This table collects PBE results for the Fermi velocity and density of 9 crystals that contain indium. I performed the calculations with Quantum ESPRESSO.

```
crystal	mean Fermi velocity (×10⁵ m/s)	density (g/cm³)
ScInSn (half-Heusler)	4.0	5.569
InBi (NiAs type)	7.8	8.441
InAlSb2 (Cm)	8.2	6.156
AlInSbN (Cm)	5.1	5.639
Li2InNi (F-43m)	6.7	5.187
InAg (R-3m)	12.1	8.584
GaInBiP (P3m1)	3.7	5.954
InP (NiAs type)	6.5	5.614
InAg2Sn (Cmmm)	11.1	8.652
```

In terms of density, InAg2Sn (8.652 g/cm³) and Li2InNi (5.187 g/cm³) mark the two ends of the set. I observe a tendency for the Fermi velocity to increase along with the density, with some exceptions. An exception: GaInBiP has a higher density than Li2InNi (5.954 g/cm³ against 5.187 g/cm³), yet its Fermi velocity of 3.7 ×10⁵ m/s is lower than the 6.7 ×10⁵ m/s of Li2InNi.